**Calculated density of states near the Fermi level, formation energy and volume per atom of crystals of space group R-3m**

Listed below are 11 crystals of space group R-3m with their density of states near the Fermi level, formation energy and volume per atom, as obtained from PBEsol calculations in VASP.

```
crystal	DOS within 0.2 eV of the Fermi level (states/eV per atom)	formation energy (eV/atom)	volume per atom (Å³)
Fe3Ni2	1.15	0.07	11.00
Co4Rh	1.28	0.08	11.22
Fe3Pd	0.95	0.13	12.45
Ni2PtRu	1.33	0.05	12.48
Ru6GeAs	1.16	0.19	13.83
Sc2Ni3S2	0.45	-0.85	14.53
Zn4CdAu2Pt	0.27	-0.23	15.43
TiMoSi2	0.61	-0.18	15.52
Au6HgSn	0.28	0.01	18.22
Ag5I2N	0.19	0.33	21.46
BaAlAg2	0.55	-0.24	26.05
```

Crystals with a larger volume per atom tend to have a lower density of states near the Fermi level. The tendency does not hold in every case. Compare Ni2PtRu and Fe3Ni2: the former has the larger volume per atom (12.48 Å³ against 11.00 Å³), but its density of states near the Fermi level is higher (1.33 states/eV per atom against 1.15 states/eV per atom).